# Maximum zone-centre phonon frequency without LO shift, mean nearest-neighbour distance and minimum optical phonon frequency of crystals that contain nickel

We calculated the maximum zone-centre phonon frequency without LO shift, mean nearest-neighbour distance and minimum optical phonon frequency of 18 crystals that contain nickel with PBEsol, using the unnamed plane-wave code. The results are shown in the table below. The column with the mean atomic mass is different from the others, because it depends only on the formula and not on any calculation.

| crystal | max. phonon at Γ, no LO shift (cm⁻¹) | mean atomic mass (u) | mean nearest-neighbour distance (Å) | min. optical phonon at Γ (cm⁻¹) |
|---|---|---|---|---|
| NiW (P4/mmm) | 225.5 | 121.27 | 2.629 | 174.4 |
| Ni2Ir7 (P-31m) | 230.4 | 162.55 | 2.626 | 86.2 |
| BaZn2Ni (R3m) | 222.3 | 81.70 | 2.613 | 45.6 |
| NiCuPd2Sn4 (C2/m) | 236.1 | 101.24 | 2.593 | 70.2 |
| CeNiAs (P6_3/mmc) | 272.8 | 91.25 | 2.571 | 34.4 |
| Zn2Ni2SbAs (P4mm) | 233.8 | 74.14 | 2.535 | 89.5 |
| Al3CoNiPt (P4mm) | 366.6 | 65.61 | 2.496 | 82.7 |
| NbNi3 (P6_3/mmc) | 271.0 | 67.25 | 2.493 | 116.1 |
| GaNi4Sn2Sb (I4/mmm) | 227.8 | 82.96 | 2.485 | -131.4 |
| Ni7Ru (Fm-3m) | 306.8 | 63.99 | 2.483 | 127.7 |
| Ni3Si (Cu3Au type) | 337.1 | 51.04 | 2.447 | 208.7 |
| Ti2NiPdSi4 (Pm) | 462.8 | 46.65 | 2.403 | 96.3 |
| Ni2Pd4Si3 (Amm2) | 388.0 | 69.70 | 2.362 | 81.1 |
| Zn2Ni2AsP (P4mm) | 276.7 | 59.01 | 2.349 | 93.7 |
| Y2Ni3S2 (R-3m) | 358.7 | 59.72 | 2.347 | -48.4 |
| NiPdSi (Amm2) | 413.2 | 64.40 | 2.339 | 73.9 |
| CoNiSi4 (P4/mmm) | 432.6 | 38.33 | 2.301 | 184.8 |
| Ni2PBr (P-4m2) | 469.1 | 57.07 | 2.223 | 104.2 |

Of all the crystals in the table, NiW has the largest mean nearest-neighbour distance, at 2.629 Å, and Ni2PBr has the smallest mean nearest-neighbour distance, at 2.223 Å. There is a tendency in the table: where the mean nearest-neighbour distance is larger, the maximum zone-centre phonon frequency without LO shift is usually lower. It is a tendency, not a strict law, so some crystals may not follow it. We can see an exception when we compare CeNiAs with GaNi4Sn2Sb. CeNiAs has the larger mean nearest-neighbour distance (2.571 Å against 2.485 Å), and yet its maximum zone-centre phonon frequency without LO shift of 272.8 cm⁻¹ is higher than the 227.8 cm⁻¹ of GaNi4Sn2Sb. Zn2Ni2AsP and NiPdSi have nearly the same mean nearest-neighbour distance, 2.349 Å and 2.339 Å, but their maximum zone-centre phonon frequency without LO shift differs clearly: 276.7 cm⁻¹ against 413.2 cm⁻¹. Imaginary phonon frequencies are shown in the table as negative numbers. If one appears, we can conclude that the structure is not stable in the form given here.